Each of the 11 crystals that contain silicon in this table has its volume per atom, bulk modulus and Debye temperature given, calculated with SevenNet-l3i5 in SevenNet 0.13.0.

| crystal | volume per atom (Å³) | bulk modulus (GPa) | elastic Debye temperature (K) |
|---|---|---|---|
| FeCo6RuSi8 (R3) | 11.229 | 200.35 | 487 |
| MoSiC2 (P6_3mc) | 11.537 | 271.65 | 516 |
| LuScSi2O7 (C2) | 12.226 | 153.00 | 542 |
| Ni4Pt2Si3 (Amm2) | 12.889 | 171.36 | 279 |
| Os4Si3Ge (R3) | 13.970 | 162.75 | 289 |
| Ti2VWSi4 (Pmm2) | 14.559 | 168.79 | 426 |
| Hf6Co3NiSi6 (Cm) | 15.232 | 177.99 | 351 |
| Pt2SiGe3 (Pn-3m) | 17.608 | 116.02 | 120 |
| MgSiAs2 (Pna2_1) | 24.233 | 57.64 | 275 |
| Si2Ge11Sn3 (Pm) | 25.458 | 58.39 | 245 |
| CdSiSbAs (I2_12_12_1) | 27.965 | 45.41 | 192 |

Crystals with a higher bulk modulus mostly have a smaller volume per atom. Compare Hf6Co3NiSi6 and LuScSi2O7. The bulk modulus of Hf6Co3NiSi6 is higher, 177.99 GPa against 153.00 GPa, but its volume per atom is larger: 15.232 Å³ against 12.226 Å³. The bulk modulus ranges from 45.41 GPa for CdSiSbAs up to 271.65 GPa for MoSiC2.